### Crystals of space group Pmmm: band gaps

The following table holds calculated values. It gives the band gaps for 11 crystals of space group Pmmm. The calculations used HSE06 in VASP 6.6.1. The structures used here were not relaxed with the same method. Their relaxation had been done with PBEsol. The mean atomic mass is not a result of the calculations. It follows from the formula of each crystal.

```
crystal	mean atomic mass (u)	band gap (eV)
SrTiSnPbO6	55.74	4.0
CsPbI2Cl	125.87	3.0
SiGeSn2O8	38.84	3.0
GeSn3O8	46.40	2.5
CsGeI2Cl	98.96	2.4
CsCdI2Br	115.80	2.4
CsSnI2Cl	108.17	2.2
YScInN3	48.45	1.8
ZrTi2WO8	41.57	0.0
HfTi2WO8	48.84	0.0
NbVIr2O8	54.69	0.0
```

No clear link between the band gap and the mean atomic mass appears in this table. In the series CsGeI2Cl 2.4 eV, CsSnI2Cl 2.2 eV, CsPbI2Cl 3.0 eV, one element is replaced by the next one down its group. The band gap shows no steady trend along the series. The 4 crystals that contain tin have a mean band gap of 2.9 eV. The remaining crystals have a mean of 1.4 eV.

These results say nothing about whether each crystal can be made. Some are known only from calculations.